**A look at volume per atom and density in crystals that contain strontium**

What follows are the calculated volume per atom and density of 9 crystals that contain strontium. The method was MACE-MPA-0, and the program was MACE. The mean atomic mass is not a computed result. It follows directly from each formula.

```
crystal,structure,mean atomic mass (u),volume per atom (Å³),density (g/cm³)
Sr2HfTiO6,Pmm2,49.76,13.4,6.167
SrPd5,P6/mmm,103.29,19.3,8.901
SrMgSO,R3m,40.00,17.7,3.755
Sr2ZrHfP4,P2/m,71.11,23.0,5.141
Sr2ZrFeO6,Fm-3m,41.83,13.2,5.253
Sr4LiMg,I422,63.62,43.2,2.445
Sr3ZrTiRuO9,P3m1,43.13,13.2,5.429
Sr2HfO4,I4/mmm,59.68,15.5,6.384
SrSeS,Cmme,66.22,29.1,3.779
```

There is a clear tendency here. The volume per atom is usually larger when the mean atomic mass is higher. SrPd5 and Sr4LiMg go against this tendency. SrPd5 has the higher mean atomic mass, 103.29 u against 63.62 u. Yet its volume per atom is smaller, 19.3 Å³ against 43.2 Å³. Crystals that contain oxygen number 5 here. They have a mean volume per atom of 14.6 Å³, while the others have one of 28.7 Å³.